Results for point defects in crystals that contain vanadium: maximum shift of a host atom and outward shift of the neighbours

Listed below are 10 point defects in crystals that contain vanadium with their maximum shift of a host atom and outward shift of the neighbours. All values were calculated with PBEsol, using VASP 6.6.1.

| crystal | crystal structure | defect | max. shift of a host atom (Å) | mean outward shift of neighbours (Å) |
|---|---|---|---|---|
| BiVO4 | I4_1/a | Bi vacancy, cell of 23 atoms | 0.5 | 0.205 |
| YV2InO8 | I-4 | V vacancy (site 1 of 2), cell of 23 atoms | 0.5 | 0.328 |
| VSbO4 | I-4m2 | O vacancy (next to 1 Sb and 2 V), cell of 23 atoms | 0.4 | 0.025 |
| K2V2MnO7 | P-42_1m | K vacancy, cell of 23 atoms | 0.4 | 0.217 |
| VCr2O4 | spinel | V vacancy, cell of 27 atoms | 0.1 | 0.131 |
| VGaC2 | R3m | V-on-Ga antisite, cell of 28 atoms | 0.1 | -0.097 |
| Hf2NbVO8 | Cmm2 | Nb-on-Hf antisite (site 1 of 2), cell of 24 atoms | 0.1 | -0.067 |
| VCu3S4 | I-42m | Cu-on-V antisite, cell of 32 atoms | 0.1 | 0.022 |
| VCoSi | half-Heusler | V-on-Co antisite, cell of 24 atoms | 0.1 | 0.046 |
| VAl | WC type | Al-on-V antisite, cell of 36 atoms | 0.1 | 0.015 |

The outward shift of the neighbours ranges from -0.097 Å for the V-on-Ga antisite in VGaC2 to 0.328 Å for the V vacancy in YV2InO8. On the whole, the maximum shift of a host atom is larger where the outward shift of the neighbours is larger. Not every pair follows the tendency. The V vacancy in VCr2O4 has a larger outward shift of the neighbours than the O vacancy in VSbO4 (0.131 Å and 0.025 Å), but its maximum shift of a host atom is smaller (0.1 Å and 0.4 Å). Mean outward shift of the neighbours: 0.140 Å for the 6 crystals that contain oxygen, -0.004 Å for the rest.